Calculated mean nearest-neighbour distance and surface energy of films with (10-10) faces

Here we summarize MACE-MPA-0 calculations in MACE 0.3.16 of the mean nearest-neighbour distance and surface energy for 10 films with (10-10) faces.

| crystal | crystal structure | film | mean nearest-neighbour distance (Å) | surface energy (J/m²) |
|---|---|---|---|---|
| Hf2CO(10-10) | R-3m | 4.7 Å | 2.11 | 2.29 |
| HfCr2(10-10) | P6_3/mmc | 4.3 Å | 2.46 | 2.26 |
| CdSe(10-10) | wurtzite | 3.8 Å | 2.62 | 0.19 |
| CsCaBr3(10-10) | P6_3/mmc | 20.0 Å | 3.09 | 0.08 |
| Pb(10-10) | hcp | 17.9 Å | 3.46 | 0.27 |
| YAgSi(10-10) | P-62m | 18.0 Å | 2.78 | 1.46 |
| CdPbTe2(10-10) | R-3m | 7.8 Å | 2.93 | 0.19 |
| AlCo2Si2(10-10) | P-3m1 | 10.2 Å | 2.27 | 2.12 |
| Hf(10-10) | hcp | 8.3 Å | 3.02 | 1.82 |
| CaMgS2(10-10) | R-3m | 6.7 Å | 2.51 | 0.87 |

- On the whole, a larger mean nearest-neighbour distance goes with a lower surface energy, but not in every case.
- Compare Hf(10-10) and CdSe(10-10). The mean nearest-neighbour distance is larger for Hf(10-10) (3.02 Å against 2.62 Å), but the surface energy of Hf(10-10) is higher (1.82 J/m² against 0.19 J/m²), contrary to the trend.
- Taking only the 3 crystals that contain hafnium, the mean surface energy is 2.12 J/m². The remaining crystals average 0.74 J/m².
- In this table, Hf2CO(10-10) has the highest surface energy, at 2.29 J/m², and CsCaBr3(10-10) the lowest, at 0.08 J/m².